Here we look at 8 crystals that contain arsenic. Their densities of states near the Fermi level, as listed below, are results of calculations with r2SCAN+D4, performed in VASP 6.6.1. It should be mentioned that the crystal structures were taken from an earlier relaxation with r2SCAN. We should point out that the mean atomic mass is simply obtained from the formula and was not calculated.

| crystal | mean atomic mass (u) | DOS within 0.2 eV of the Fermi level (states/eV per atom) |
|---|---|---|
| LaLuBiAs (R3m) | 149.4 | 0.13 |
| SbAs (R3m) | 98.3 | 0.07 |
| Ga4Sb3As (P3m1) | 89.9 | 0.03 |
| Al3AsN2 (I-4m2) | 30.6 | 0.05 |
| Cd4As2Se (P-6m2) | 96.9 | 0.07 |
| Ga4AsN3 (P3m1) | 49.5 | 0.09 |
| Zn6Sb3As (R-3m) | 83.2 | 0.27 |
| Ga2SbAs (R3m) | 84.0 | 0.02 |

We find no clear connection between mean atomic mass and density of states near the Fermi level among these crystals. The 3 crystals that contain gallium have a mean density of states near the Fermi level of 0.05 states/eV per atom, while the others have a mean of 0.12 states/eV per atom.